This brief covers 19 crystals that contain europium. Their formation energy and maximum atomic spin moment were calculated with PBEsol, run in VASP. Unlike the other columns, the mean atomic mass comes from the formula alone.

```
crystal,structure,formation energy (eV/atom),max. spin moment of an atom (μB),mean atomic mass (u)
BaEuCoAgAs2,Pmm2,-0.6090,6.54,101
LaEuAl6Ru4,P6/mmm,-0.4758,6.43,71
EuHfAgWO6,F-43m,-2.4550,6.57,72
EuAg5,P6/mmm,-0.1693,6.59,115
EuGeSb2,P3m1,-0.0364,6.69,117
EuZn2AlPt,Imm2,-0.5986,6.47,101
EuIn2Bi2,P-3m1,-0.2954,6.63,160
EuZn3,Fm-3m,-0.2203,6.44,87
LiEuHfWO6,F-43m,-2.7522,6.58,62
EuTl2,P6_3/mmc,-0.3949,6.62,187
EuZnGe,Immm,-0.5895,6.52,97
EuCd2SbP,P3m1,-0.5336,6.58,106
Li2EuAg3,Cmmm,-0.2285,6.59,82
EuNbO3,cubic perovskite,-2.9237,6.61,59
EuZn2P2,P-3m1,-0.7608,6.54,69
EuPb3,Cu3Au type,-0.4549,6.54,193
Eu2Sc2As2C,P-6m2,-0.5888,6.50,79
EuVSe4,I4_1/amd,-0.8840,6.35,86
NaEuHfWO6,F-43m,-2.7895,6.58,63
```

Sorting by maximum atomic spin moment does not bring the mean atomic mass into any clear order. The maximum atomic spin moment of EuGeSb2 is the largest in the table, at 6.69 μB, and that of EuVSe4 the smallest, at 6.35 μB. A similar maximum atomic spin moment does not mean a similar mean atomic mass. For EuTl2 and EuNbO3 the maximum atomic spin moment is 6.62 μB and 6.61 μB, but the mean atomic mass is 187 u and 59 u.